Maximum zone-centre phonon frequency without LO shift and minimum direct gap across crystals that contain selenium

Here we collect 16 crystals that contain selenium. For each, the maximum zone-centre phonon frequency without LO shift and minimum direct gap were calculated with PBEsol, using the unnamed plane-wave code.

```json
[
  {"crystal": "MgH2SeO5 (C2/c)", "max. phonon at Γ, no LO shift (cm⁻¹)": 3060.0, "minimum direct gap (eV)": 3.7},
  {"crystal": "MgZrSeC (P3m1)", "max. phonon at Γ, no LO shift (cm⁻¹)": 765.9, "minimum direct gap (eV)": 1.1},
  {"crystal": "Th2SeN2 (I4/mmm)", "max. phonon at Γ, no LO shift (cm⁻¹)": 569.3, "minimum direct gap (eV)": 1.8},
  {"crystal": "BeCd2Se3 (P3m1)", "max. phonon at Γ, no LO shift (cm⁻¹)": 537.6, "minimum direct gap (eV)": 0.9},
  {"crystal": "InPSe2S2 (C2)", "max. phonon at Γ, no LO shift (cm⁻¹)": 532.3, "minimum direct gap (eV)": 1.9},
  {"crystal": "ScAlCu2SeS3 (P1)", "max. phonon at Γ, no LO shift (cm⁻¹)": 433.6, "minimum direct gap (eV)": 1.6},
  {"crystal": "Cu3PSe2S2 (C2)", "max. phonon at Γ, no LO shift (cm⁻¹)": 428.9, "minimum direct gap (eV)": 0.4},
  {"crystal": "AlGaCu2Se2S2 (C2)", "max. phonon at Γ, no LO shift (cm⁻¹)": 411.9, "minimum direct gap (eV)": 0.9},
  {"crystal": "AlAuSeS (I2_12_12_1)", "max. phonon at Γ, no LO shift (cm⁻¹)": 410.5, "minimum direct gap (eV)": 0.6},
  {"crystal": "MgCd5Se3S3 (P3m1)", "max. phonon at Γ, no LO shift (cm⁻¹)": 360.2, "minimum direct gap (eV)": 0.7},
  {"crystal": "Mg2SeS (P-4m2)", "max. phonon at Γ, no LO shift (cm⁻¹)": 324.5, "minimum direct gap (eV)": 2.7},
  {"crystal": "GaSe (Pnnm)", "max. phonon at Γ, no LO shift (cm⁻¹)": 292.3, "minimum direct gap (eV)": 1.6},
  {"crystal": "Mg2Pb2TeSe3 (R3m)", "max. phonon at Γ, no LO shift (cm⁻¹)": 284.9, "minimum direct gap (eV)": 1.1},
  {"crystal": "Sc2Ag2TeSe3 (Fmm2)", "max. phonon at Γ, no LO shift (cm⁻¹)": 272.6, "minimum direct gap (eV)": 1.2},
  {"crystal": "Y2Se3 (P-3m1)", "max. phonon at Γ, no LO shift (cm⁻¹)": 205.5, "minimum direct gap (eV)": 1.5},
  {"crystal": "BaSe (rock salt)", "max. phonon at Γ, no LO shift (cm⁻¹)": 106.9, "minimum direct gap (eV)": 2.0}
]
```

MgH2SeO5 has the highest maximum zone-centre phonon frequency without LO shift of the table, 3060.0 cm⁻¹. At the other end is BaSe, with 106.9 cm⁻¹. For this set of crystals, the maximum zone-centre phonon frequency without LO shift and the minimum direct gap vary without any clear link between them.